Calculations were carried out with VASP at the PBEsol level for 12 crystals that contain copper. The density, mean nearest-neighbour distance and density of states near the Fermi level obtained are listed below. The mean atomic mass was determined from the formula of each crystal, not from the calculations.

```
crystal              mean atomic mass (u)  density (g/cm³)  mean nearest-neighbour distance (Å)  DOS within 0.2 eV of the Fermi level (states/eV per atom)
VCuO2 (P6_3/mmc)                     36.6              6.1                               1.8938                                                      0.521
Ca2MnCuO6 (P4/mmm)                   29.5              4.7                               2.0006                                                      0.634
CoNiCu2 (Cm)                         61.2              9.4                               2.4209                                                      0.931
CoCu4 (C2/m)                         62.6              9.3                               2.4723                                                      0.736
Al4NiCu2Pt (Pmmm)                    61.1              7.8                               2.5448                                                      0.248
CoCu4AgSn2 (R3m)                     82.3              9.6                               2.5585                                                      0.473
NiCuAgSn (Pmn2_1)                    87.2              9.8                               2.6178                                                      0.423
TiAlCuW (F-43m)                      80.6              9.3                               2.6571                                                      0.886
Ti2AlCu (I4/mmm)                     46.6              5.3                               2.7306                                                      1.163
Cu2Ag3AuSn2 (Pm)                    110.6             10.8                               2.7621                                                      0.266
InCu (CsCl type)                     89.2              8.8                               2.7948                                                      0.392
NaSc2CuTe4 (P4/mmm)                  85.9              5.8                               2.8988                                                      0.277
```

Among the crystals listed, the mean nearest-neighbour distance is largest for NaSc2CuTe4, at 2.8988 Å, and smallest for VCuO2, at 1.8938 Å. Crystals with a higher mean atomic mass tend to have a larger mean nearest-neighbour distance as well. CoCu4 goes against this: its mean atomic mass is higher than that of Ti2AlCu (62.6 u against 46.6 u), yet its mean nearest-neighbour distance is smaller (2.4723 Å against 2.7306 Å).

It should be kept in mind that the synthesis of all these crystals is not demonstrated by such calculations, and some are known only on paper.